Density, band gap and volume per atom of crystals that contain silver

For 7 crystals that contain silver, the density, band gap and volume per atom were calculated with PBEsol+U using SIESTA 5.4.2, and the results are given below. Mean atomic masses come from the formulas, not from the calculations.

```
crystal             density (g/cm³)  mean atomic mass (u)  band gap (eV)  volume per atom (Å³)
Na3AgO2 (R-3c)                 3.67                 34.81            1.9                  15.8
CrAgMoBiO8 (I-4)               6.35                 49.40            1.4                  12.9
LaTi2AgO6 (P4/mmm)             6.17                 43.85            2.2                  11.8
AgReO4 (I4_1/a)                7.49                 59.68            1.8                  13.2
Na6CuAgO4 (R-3)                3.41                 31.11            1.9                  15.2
AgMo2BiO8 (I-4)                6.65                 53.06            1.9                  13.3
Cr2AgBiO8 (I-4)                6.12                 45.74            1.4                  12.4
```

AgReO4 has the highest density, 7.49 g/cm³, while Na6CuAgO4 has the lowest, 3.41 g/cm³. Where the mean atomic mass is higher, the density is mostly higher too. Cr2AgBiO8 and LaTi2AgO6 go against this tendency. The mean atomic mass of Cr2AgBiO8 is higher (45.74 u against 43.85 u), yet its density is lower: 6.12 g/cm³ against 6.17 g/cm³.